We use Quantum ESPRESSO 7.5 to calculate, with PBEsol, the maximum zone-centre phonon frequency without LO shift and basal-plane product of resistivity and mean free path of 7 crystals that contain palladium. The table collects the results.

| crystal | structure | max. phonon at Γ, no LO shift (cm⁻¹) | basal-plane product of resistivity and mean free path (×10⁻¹⁶ Ω m²) |
|---|---|---|---|
| InPd | WC type | 201.29 | 9.9 |
| PdSb | NiAs type | 206.06 | 10.0 |
| CdPd | WC type | 207.73 | 9.3 |
| PdSiGe | I-4m2 | 228.87 | 8.5 |
| FePd | WC type | 243.59 | 7.1 |
| NiPd | P4/mmm | 258.02 | 4.4 |
| Pd2Si | antifluorite | 326.63 | 7.5 |

On the whole, the crystals with the larger basal-plane product of resistivity and mean free path have the lower maximum zone-centre phonon frequency without LO shift. PdSb and InPd break the tendency. The basal-plane product of resistivity and mean free path is larger for PdSb (10.0 ×10⁻¹⁶ Ω m², against 9.9 ×10⁻¹⁶ Ω m²), while the maximum zone-centre phonon frequency without LO shift is higher for PdSb (206.06 cm⁻¹, against 201.29 cm⁻¹).